**Calculated mean nearest-neighbour distance and formation energy of crystals that contain molybdenum**

The values in the table are not measured but calculated: mean nearest-neighbour distance and formation energy for 12 crystals that contain molybdenum, obtained with PBE in Quantum ESPRESSO. The mean atomic mass is taken from the formula, not computed in the calculations.

| crystal | structure | mean nearest-neighbour distance (Å) | mean atomic mass (u) | formation energy (eV/atom) |
|---|---|---|---|---|
| W2MoN3 | P-62m | 2.1917 | 84 | -0.1797 |
| CoIrMo6 | Pm-3 | 2.5128 | 103 | -0.0082 |
| Sr3HfMoO7 | I4mm | 2.1709 | 54 | -2.8262 |
| GaMo2C | P6_3/mmc | 2.2804 | 68 | -0.1669 |
| IrMo3 | Pm-3n | 2.5686 | 120 | -0.0992 |
| MoSnH2O6 | R-3 | 1.5635 | 31 | -1.2485 |
| Ti3MoN2 | C222 | 2.0463 | 45 | -1.0719 |
| RuMoN2 | Pnnm | 2.1544 | 56 | 0.0977 |
| RuWMo2 | Heusler | 2.7195 | 119 | 0.1910 |
| Fe5Mo3 | Im-3m | 2.5705 | 71 | 0.1663 |
| Cu5Mo | P6_322 | 2.5877 | 69 | 0.2854 |
| WMo6 | C2/m | 2.7385 | 109 | -0.0009 |

As a rule, the mean atomic mass and the mean nearest-neighbour distance rise together here, although the rule need not hold for every pair. Not every pair follows this. Although CoIrMo6 has a higher mean atomic mass than Cu5Mo (103 u against 69 u), its mean nearest-neighbour distance is smaller (2.5128 Å against 2.5877 Å). Likewise, IrMo3 and WMo6 do not follow the tendency. For IrMo3 we find a mean atomic mass of 120 u and a mean nearest-neighbour distance of 2.5686 Å, for WMo6 a mean atomic mass of 109 u and a mean nearest-neighbour distance of 2.7385 Å. So IrMo3 has the higher mean atomic mass, while its mean nearest-neighbour distance is smaller. The largest mean nearest-neighbour distance in the table is that of WMo6, at 2.7385 Å. At the other end stands MoSnH2O6, with 1.5635 Å.